For 11 films that contain lanthanum, the minimum direct gap, electron affinity and ionisation energy given below were calculated with PBEsol using VASP 6.6.1. The crystal structures were relaxed beforehand with PBE.

```
crystal            crystal structure                    film  minimum direct gap (eV)  electron affinity (eV)  ionisation energy (eV)
LaVO4(100)                  I4_1/amd                   7.5 Å                    3.287                   3.933                    7.03
LaCl3(10-10)                  P6_3/m                  13.2 Å                    3.799                   3.947                    7.68
La4Se3N2(100)                   Pnnm                  14.4 Å                    0.585                   2.700                    3.29
Na5La3Lu2O10(110)                  –  8 Å, Lu at the surface                    2.136                   2.283                    4.39
NaLaO2(110)                        –  8 Å, La at the surface                    1.793                   1.646                    3.42
KLaTi2O6(100)                  I-42m                  11.1 Å                    2.324                   3.704                    6.03
LaYO3(11-20)                    P3m1                   7.6 Å                    3.157                   1.336                    4.25
LaAl2BiO6(100)                 I-42m                  10.7 Å                    2.584                   3.640                    6.16
LaAsO3(001)                   P2_1/m                   6.1 Å                    3.180                   2.001                    5.11
Na2LaLuS4(010)                  C2/m                  10.1 Å                    2.052                   2.689                    4.74
LaLuO3(11-20)                   P3m1                   5.6 Å                    2.697                   1.457                    3.99
```

- Among the crystals listed, LaCl3(10-10) has the highest ionisation energy, at 7.68 eV, and La4Se3N2(100) the lowest ionisation energy, at 3.29 eV.
- The electron affinity and the ionisation energy tend to rise together in this table.
- La4Se3N2(100) has a larger electron affinity than LaYO3(11-20) (2.700 eV against 1.336 eV), yet its ionisation energy is lower, at 3.29 eV against 4.25 eV.